### Calculated shear modulus, mean nearest-neighbour distance, elastic constant C44 and elastic constant C12 of crystals that contain gallium

Listed here are 9 crystals that contain gallium together with their shear modulus, mean nearest-neighbour distance, elastic constant C44 and elastic constant C12, each calculated with PBEsol in VASP.

```
crystal    structure  shear modulus (GPa)  mean nearest-neighbour distance (Å)  C44 (GPa)  C12 (GPa)
LiGaS2         I-42d                   21                                2.312       33.7         31
Ga4InP5          I-4                   48                                2.374       61.5         48
Ga3P2N          P3m1                   52                                2.153       50.1         66
Cr3GaO         Pm-3m                  122                                2.049       87.0        113
GaW3C          Pm-3m                  114                                2.230       74.3        139
ScAlGa2O6        R-3                  100                                1.923       76.9        146
ScGa2InO6      P-3m1                   81                                1.980       99.0        155
GaBN2           P3m1                  138                                1.651      126.4        163
TiGaNi2      Heusler                   59                                2.515      103.2        170
```

The mean nearest-neighbour distance ranges from 1.651 Å for GaBN2 to 2.515 Å for TiGaNi2. The mean nearest-neighbour distance and the shear modulus tend to move in opposite directions: where the mean nearest-neighbour distance is larger, the shear modulus is mostly lower. The tendency does not hold for Cr3GaO and ScAlGa2O6. Although the mean nearest-neighbour distance of Cr3GaO is larger (2.049 Å, compared with 1.923 Å), its shear modulus of 122 GPa is higher than the 100 GPa of ScAlGa2O6.